The values of gap between filled and empty levels, distance to the site's neighbours and change in volume per atom in this table are calculated, not measured. They come from PBE runs in the unnamed code for 12 hafnium-doped crystals that contain oxygen.

```
crystal     crystal structure                      defect  gap between filled and empty levels (eV)  mean distance to neighbours (Å)  change in volume (%)
La4Ti3O12                 R-3  Hf-doped, cell of 38 atoms                                       0.0                           2.1383                  -1.4
ZrTiPb2O6                Pmm2  Hf-doped, cell of 40 atoms                                       2.4                           2.0576                  -0.7
LuYAl2O6                 Imm2  Hf-doped, cell of 40 atoms                                       0.0                           2.1945                  -0.2
ZrO2                   P2_1/c  Hf-doped, cell of 24 atoms                                       3.7                           2.1646                  -0.2
Zr3TiO8                 I-42m  Hf-doped, cell of 48 atoms                                       3.4                           2.0537                  -0.1
ScAl2InO6                  R3  Hf-doped, cell of 40 atoms                                       0.0                           2.1263                   0.9
TaNbAl2O8                Pnc2  Hf-doped, cell of 48 atoms                                       0.0                           2.0990                   1.0
In2SiGeO7                  Cm  Hf-doped, cell of 44 atoms                                       0.0                           2.1087                   1.3
TaNbO5                   Immm  Hf-doped, cell of 28 atoms                                       0.0                           2.0538                   1.6
TiCoO3                    R-3  Hf-doped, cell of 40 atoms                                       0.0                           2.0927                   1.7
V2ZnO6                     C2  Hf-doped, cell of 36 atoms                                       0.1                           1.9427                   2.9
TaNb2BiO10               Amm2  Hf-doped, cell of 28 atoms                                       0.1                           2.0118                   4.0
```

In this table, the distance to the site's neighbours tends to be smaller where the change in volume per atom is larger. Compare Hf-doped ScAl2InO6 with Hf-doped ZrTiPb2O6. The change in volume per atom of Hf-doped ScAl2InO6 is larger, at 0.9 % versus -0.7 %. Its distance to the site's neighbours, at 2.1263 Å versus 2.0576 Å, is larger all the same. Hf-doped In2SiGeO7 too goes against the tendency when set beside Hf-doped Zr3TiO8. It has the larger change in volume per atom of the two, 1.3 % compared with -0.1 % for Hf-doped Zr3TiO8. Its distance to the site's neighbours, 2.1087 Å, is larger than the 2.0537 Å found for Hf-doped Zr3TiO8.